Calculated values of the electron affinity and minimum direct gap are reported here for 12 films with (110) faces. All calculations were carried out in CP2K at the LDA level. All calculations were performed on structures previously relaxed with PBE.

```
crystal         crystal structure             film  electron affinity (eV)  minimum direct gap (eV)
K2NaCl3(110)               I4/mmm           12.4 Å                    1.92                    4.539
Y2Si2O7(110)                 C2/m           16.3 Å                    2.60                    4.070
Na4H3F(110)                P4/mmm           12.0 Å                    1.10                    3.517
CsTlICl(110)                 P4mm            3.5 Å                    2.30                    2.816
SiGe(110)             zinc blende  4.0 Å, H-capped                    2.72                    2.186
SnSiO4(110)              I4_1/amd            9.3 Å                    6.76                    1.506
Y2Sc2InN5(110)             I4/mmm            4.8 Å                    2.79                    0.961
GaCuSe2(110)                I-42d            8.0 Å                    4.36                    0.921
Pb2SeS(110)                  P4mm            9.2 Å                    4.09                    0.826
TiSnS4(110)                  Imma            5.1 Å                    5.43                    0.704
InSb(110)             zinc blende            9.4 Å                    4.09                    0.649
GaAs(110)             zinc blende           14.2 Å                    4.34                    0.611
```

Where the minimum direct gap is larger, the electron affinity is mostly smaller. One exception is given by SnSiO4(110), whose minimum direct gap (1.506 eV) is larger than that of InSb(110) (0.649 eV) while its electron affinity (6.76 eV) is larger than that of InSb(110) (4.09 eV). The electron affinity ranges from 1.10 eV for Na4H3F(110) to 6.76 eV for SnSiO4(110).